### Volume per atom and density of crystals of two elements

To get a feel for how such data can be read, we start from a table of 9 crystals of two elements. Their volume per atom and density were calculated with PBE+SOC in VASP. The mean atomic mass is listed only for comparison, since it can be found from the formula without any calculation.

| crystal | mean atomic mass (u) | volume per atom (Å³) | density (g/cm³) |
|---|---|---|---|
| CsH (P6_3/mmc) | 67.0 | 39.20 | 2.84 |
| Li2Se (antifluorite) | 31.0 | 18.05 | 2.85 |
| RbBr (rock salt) | 82.7 | 43.53 | 3.15 |
| CsI (CsCl type) | 129.9 | 50.84 | 4.24 |
| ZrO2 (Pm) | 41.1 | 11.54 | 5.91 |
| RhO2 (fluorite) | 45.0 | 9.88 | 7.56 |
| HfB2 (P6/mmm) | 66.7 | 9.94 | 11.14 |
| NbIr (P4/mmm) | 142.6 | 16.08 | 14.72 |
| TaN (WC type) | 97.5 | 10.92 | 14.82 |

Reading down the column, we find that the volume per atom is largest for CsI, at 50.84 Å³, and smallest for RhO2, at 9.88 Å³. The volume per atom and the density generally move in opposite directions here: where the volume per atom is larger, the density is usually lower.

An exception can be found in CsI and CsH. With 50.84 Å³, CsI has a larger volume per atom than CsH with 39.20 Å³, yet its density (4.24 g/cm³) is higher than the density of CsH (2.84 g/cm³). It may seem surprising that CsI is denser than CsH when its volume per atom is larger. The reason is simply that its mean atomic mass, 129.9 u, is higher than that of CsH, 67.0 u. Because density is this mass divided by the volume per atom, the heavier atoms more than make up for the extra room.